For 10 crystals of space group P-3m1, the Debye temperature, elastic constant C44, maximum zone-centre phonon frequency without LO shift and Poisson's ratio listed here come from calculations with EAM, carried out in LAMMPS.

| crystal | elastic Debye temperature (K) | C44 (GPa) | max. phonon at Γ, no LO shift (cm⁻¹) | Poisson's ratio |
|---|---|---|---|---|
| AlCu2Pt | 213 | 18.8 | 279.42 | 0.38 |
| Fe8Ni3Pt | 298 | 37.8 | 280.32 | 0.37 |
| FePd | 305 | 38.1 | 250.79 | 0.36 |
| Fe5Ni | 307 | 32.6 | 270.23 | 0.37 |
| Ta4W5 | 320 | 101.9 | 186.67 | 0.31 |
| Fe8Ni3Cu | 322 | 35.9 | 280.29 | 0.37 |
| Co5Pd | 372 | 58.4 | 316.94 | 0.35 |
| Fe3Co2Pd | 384 | 54.1 | 286.70 | 0.35 |
| Fe2Ni9Pt | 395 | 63.4 | 317.05 | 0.32 |
| Fe3Co2Ni | 396 | 52.9 | 286.42 | 0.34 |

The highest Poisson's ratio in the table belongs to AlCu2Pt, at 0.38, while Ta4W5 sits at the other end with 0.31. As a rule, crystals with a higher elastic constant C44 here have a lower Poisson's ratio, though the pattern is not without exceptions. The comparison between Co5Pd and Fe3Co2Ni breaks the pattern. The elastic constant C44 is 58.4 GPa for Co5Pd and 52.9 GPa for Fe3Co2Ni, but the Poisson's ratio of Co5Pd, 0.35, is higher than the 0.34 found for Fe3Co2Ni.